# Comparing net spin moments per atom across crystals of space group P-3m1 that contain selenium

For 10 crystals of space group P-3m1 that contain selenium, the net spin moments per atom were calculated with LDA. The calculations were done in FLEUR. The table shows the results. Before these calculations, all structures were relaxed with PBE+D3(BJ). Unlike the other values, the mean atomic mass is not a result of the calculations. It is taken from the formula.

| crystal | mean atomic mass (u) | net moment per atom (μB) |
|---|---|---|
| Ti2VSnSe8 | 74.8 | 0.08 |
| VGeSe4 | 73.2 | 0.09 |
| Hf2VSnSe8 | 96.5 | 0.09 |
| Zr2VSnSe8 | 82.0 | 0.09 |
| VPt3Se8 | 105.7 | 0.13 |
| VPtSe2S2 | 78.0 | 0.14 |
| HfVSe4 | 90.9 | 0.16 |
| VPt2Te2Se4 | 112.5 | 0.16 |
| VSnSe4 | 80.9 | 0.18 |
| ZrVSe2S2 | 60.7 | 0.18 |

The mean atomic mass does not show a clear connection to the net spin moment per atom here. Zr2VSnSe8 has a mean atomic mass of 82.0 u, and VSnSe4 has 80.9 u. These are nearly the same. Their values of net spin moment per atom, 0.09 μB and 0.18 μB, are clearly different. Some of these crystals exist only on paper. Calculations like ours cannot show whether all of them can be made.